**Formation energy, Poisson's ratio and Young's modulus of crystals that contain gold**

Using VASP 6.6.1 at the PBE+D3(BJ) level, we obtain the formation energy, Poisson's ratio and Young's modulus for 6 crystals that contain gold. The table below summarizes them.

```json
[
  {"crystal": "GaAuBr4", "structure": "C2/m", "formation energy (eV/atom)": -0.63, "Poisson's ratio": 0.27, "Young's modulus (GPa)": 18.82},
  {"crystal": "CuAuO4F2", "structure": "C2", "formation energy (eV/atom)": -0.48, "Poisson's ratio": 0.31, "Young's modulus (GPa)": 35.93},
  {"crystal": "Au2WS4", "structure": "P-42m", "formation energy (eV/atom)": -0.21, "Poisson's ratio": 0.26, "Young's modulus (GPa)": 43.26},
  {"crystal": "Au4BrCl3", "structure": "Imm2", "formation energy (eV/atom)": -0.19, "Poisson's ratio": 0.42, "Young's modulus (GPa)": 9.50},
  {"crystal": "Au2BrCl", "structure": "I-4m2", "formation energy (eV/atom)": -0.18, "Poisson's ratio": 0.42, "Young's modulus (GPa)": 8.70},
  {"crystal": "AgAuS", "structure": "Cmcm", "formation energy (eV/atom)": 0.03, "Poisson's ratio": 0.36, "Young's modulus (GPa)": 36.99}
]
```

A mean Poisson's ratio of 0.37 characterizes the 3 crystals that contain bromine, compared with 0.31 for the others. As a rule, though not without exception, the crystals with the higher Poisson's ratio show the lower Young's modulus. Compare AgAuS with GaAuBr4. The Poisson's ratio of AgAuS is higher (0.36 against 0.27), while its Young's modulus is higher (36.99 GPa against 18.82 GPa).